We calculate the bulk modulus and minimum optical phonon frequency of 9 crystals of space group Imm2 with PET-OMat-S in UPET and collect the values in the table below.

```
crystal     bulk modulus (GPa)  min. optical phonon at Γ (cm⁻¹)
MgCdHg3Te5                  33                               22
MgCdHg3Se5                  43                               23
MgCdHg3S5                   51                               26
Ga3As2P                     64                               75
Al6CoNiRu                  116                               84
Si2GeSnC2                   92                               89
LaCeAl2Si2                  76                              104
Ga2MoB2                    146                              116
VZnNi                      161                              152
```

A higher bulk modulus tends to go with a higher minimum optical phonon frequency. Compare Al6CoNiRu with LaCeAl2Si2: Al6CoNiRu has the higher bulk modulus (116 GPa versus 76 GPa) but the lower minimum optical phonon frequency (84 cm⁻¹ versus 104 cm⁻¹). VZnNi has the highest bulk modulus in the table, 161 GPa, and MgCdHg3Te5 the lowest, 33 GPa. Along MgCdHg3S5 51 GPa, MgCdHg3Se5 43 GPa, MgCdHg3Te5 33 GPa, one element descends its group and the bulk modulus falls step by step. Averaged over the 3 crystals that contain cadmium, the bulk modulus is 42 GPa. The remaining crystals average 109 GPa.